### Calculated band gaps of crystals of space group Fm-3m

I calculated the band gaps of 7 crystals of space group Fm-3m with optB88-vdW, using CP2K 2026.2, and put the results in the table below. For the structures I used r2SCAN relaxations done in advance, with a different method from the one used here. I didn't compute the mean atomic mass. It is simply worked out from the formula.

```
crystal    band gap (eV)  mean atomic mass (u)
Ti6AlSnC2           0.00                  45.7
Nb6AlSnC2           0.00                  72.7
HfNbPb2O6           0.00                  78.2
Sr6BiAsN2           0.23                  83.8
Sr6BiPN2            0.24                  79.4
Sr2MgTeO6           2.62                  42.3
Cs2RbBiF6           4.78                  67.4
```

As far as I can tell, the band gap doesn't follow the mean atomic mass here, in either direction.